Density of states near the Fermi level and surface energy of films with (0001) faces

The density of states near the Fermi level and surface energy listed here for 6 films with (0001) faces are calculated values. We obtained them with PBE in FLEUR.

```json
[
  {"crystal": "Re(0001)", "crystal structure": "P6_3/mmc", "film": "6.7 Å", "DOS within 0.2 eV of the Fermi level (states/eV per atom)": 1.1, "surface energy (J/m²)": 2.88},
  {"crystal": "Ti(0001)", "crystal structure": "hcp", "film": "18.6 Å", "DOS within 0.2 eV of the Fermi level (states/eV per atom)": 1.4, "surface energy (J/m²)": 1.98},
  {"crystal": "Pd(0001)", "crystal structure": "hcp", "film": "4.6 Å", "DOS within 0.2 eV of the Fermi level (states/eV per atom)": 2.3, "surface energy (J/m²)": 1.26},
  {"crystal": "Ga3Ni2(0001)", "crystal structure": "P-3m1", "film": "4.9 Å", "DOS within 0.2 eV of the Fermi level (states/eV per atom)": 0.6, "surface energy (J/m²)": 1.25},
  {"crystal": "Ag(0001)", "crystal structure": "hcp", "film": "12.1 Å", "DOS within 0.2 eV of the Fermi level (states/eV per atom)": 0.3, "surface energy (J/m²)": 0.76},
  {"crystal": "Zn(0001)", "crystal structure": "hcp", "film": "12.4 Å", "DOS within 0.2 eV of the Fermi level (states/eV per atom)": 0.2, "surface energy (J/m²)": 0.35}
]
```

The highest surface energy here is that of Re(0001), 2.88 J/m², and the lowest is that of Zn(0001), 0.35 J/m². Across the table, a higher density of states near the Fermi level tends to go with a higher surface energy. Pd(0001) and Re(0001) go against this tendency. Pd(0001) has the higher density of states near the Fermi level of the two (2.3 states/eV per atom against 1.1 states/eV per atom), yet its surface energy (1.26 J/m²) is lower than that of Re(0001) (2.88 J/m²).